Lattice parameter a and Young's modulus in crystals of space group Amm2 that contain phosphorus

For 10 crystals of space group Amm2 that contain phosphorus I computed the lattice parameter a and Young's modulus using PBEsol as implemented in the unnamed plane-wave code. The values are collected below.

```
crystal      a (Å)  Young's modulus (GPa)
TaWMoP3     3.2140                    353
AlInB2P4    3.5159                    159
Ga4AsP3     3.8861                    125
Al4AsP3     3.9057                    112
Ga4As3P     3.9649                    113
GaIn3P4     4.0783                     91
Al2In2SbP3  4.1366                     85
GaIn3As3P   4.1884                     77
In4AsP3     4.1948                     80
In4As3P     4.2697                     70
```

I see the Young's modulus and the lattice parameter a moving in opposite directions in most cases: a crystal with a higher Young's modulus usually has a smaller lattice parameter a. Compare Ga4As3P with Al4AsP3: the first has the higher Young's modulus (113 GPa against 112 GPa) and still the larger lattice parameter a (3.9649 Å against 3.9057 Å). The Young's modulus along Al4AsP3 112 GPa, Ga4AsP3 125 GPa, In4AsP3 80 GPa goes up at some steps and down at others. Averaged over the 6 crystals that contain indium, the Young's modulus is 94 GPa. For the rest it is 176 GPa.